The maximum atomic spin moment and volume per atom of selected crystals that contain oxygen, as calculated

The data set covers 15 crystals that contain oxygen. For each of them the maximum atomic spin moment and volume per atom were calculated in VASP with PBE+U, and the results are listed in the table.

| crystal | structure | max. spin moment of an atom (μB) | volume per atom (Å³) |
|---|---|---|---|
| Mn3Cu2TeO8 | R-3m | 4.4 | 12.18 |
| Rb2Co2Sb2O7 | C2/m | 2.9 | 20.03 |
| Co2Si4Pb3O14 | C2 | 3.0 | 12.95 |
| Na2Co5Si4O14 | P-1 | 2.7 | 12.16 |
| Cr3P2O8 | P2_1/c | 3.8 | 12.40 |
| Mn7InO12 | C2/m | 4.1 | 10.73 |
| Rb2Mn2Ge2O7 | P-31m | 4.6 | 14.07 |
| K2Zn4Co2O7 | Pnnm | 2.6 | 13.66 |
| K3Nb3Ni2O12 | P31m | 1.8 | 16.20 |
| Sr3VRhO6 | R-3c | 1.9 | 13.69 |
| Ba2VGe2O8 | P4bm | 1.0 | 16.34 |
| Ba2FeSn2O7 | P-42_1m | 3.7 | 19.05 |
| LuNiCuO4 | C2/c | 1.8 | 10.73 |
| KNbMn3O9 | Pmn2_1 | 3.4 | 12.72 |
| Sr6Co2Rh3O15 | R32 | 0.8 | 13.53 |

The volumes per atom do not follow the maximum atomic spin moments in any clear way across this set. For the 4 crystals that contain manganese, the mean maximum atomic spin moment comes to 4.1 μB, against 2.4 μB for the other entries. Of all entries, Rb2Mn2Ge2O7 has the largest maximum atomic spin moment, at 4.6 μB, while Sr6Co2Rh3O15 has the smallest maximum atomic spin moment, at 0.8 μB.